The table lists distance to the site's neighbours, density of states near the Fermi level and change in volume per atom for 15 point defects in crystals that contain hydrogen, calculated with r2SCAN in VASP.

| crystal | crystal structure | defect | mean distance to neighbours (Å) | DOS within 0.4 eV of the Fermi level (states/eV per atom) | change in volume (%) |
|---|---|---|---|---|---|
| YZrHCl | R3m | Sc-doped, cell of 28 atoms | 2.7282 | 0.82 | -1.52 |
| TiH | rock salt | Hf-doped, cell of 32 atoms | 2.1543 | 0.75 | 1.69 |
| V2H | I4_1/amd | 12.5% N | 1.9066 | 0.57 | 1.39 |
| ZrH | P4_2/mmc | 12.5% Hf | 2.0158 | 0.48 | -0.84 |
| NbH | I4/mmm | Sb-doped, cell of 32 atoms | 2.2483 | 0.46 | 0.99 |
| TiH2 | I4/mmm | 25% O | 2.1690 | 0.37 | 11.50 |
| NbH2 | fluorite | F-doped, cell of 24 atoms | 2.2211 | 0.30 | 4.86 |
| AcH2 | fluorite | F-doped, cell of 48 atoms | 2.6044 | 0.28 | 0.20 |
| ScH2 | fluorite | 6.25% O | 2.0630 | 0.25 | 2.18 |
| HfH2 | I4/mmm | Sn-doped, cell of 48 atoms | 2.3902 | 0.23 | 2.76 |
| LuH2 | fluorite | Y-doped, cell of 24 atoms | 2.2213 | 0.19 | 1.46 |
| Y2H2C | P-3m1 | Si-doped, cell of 30 atoms | 2.7327 | 0.18 | 4.23 |
| ZnGeH6 | R-3 | Sb-doped, cell of 32 atoms | 1.8743 | 0.11 | 9.70 |
| InH2F | P4/mmm | S-doped, cell of 32 atoms | 2.4269 | 0.11 | -1.06 |
| BaGa2H2 | P-3m1 | Al-doped, cell of 30 atoms | 1.6835 | 0.05 | 0.39 |

A relation between change in volume per atom and density of states near the Fermi level cannot be made out from these values. The highest density of states near the Fermi level in the table belongs to Sc-doped YZrHCl (0.82 states/eV per atom), the lowest density of states near the Fermi level to Al-doped BaGa2H2 (0.05 states/eV per atom).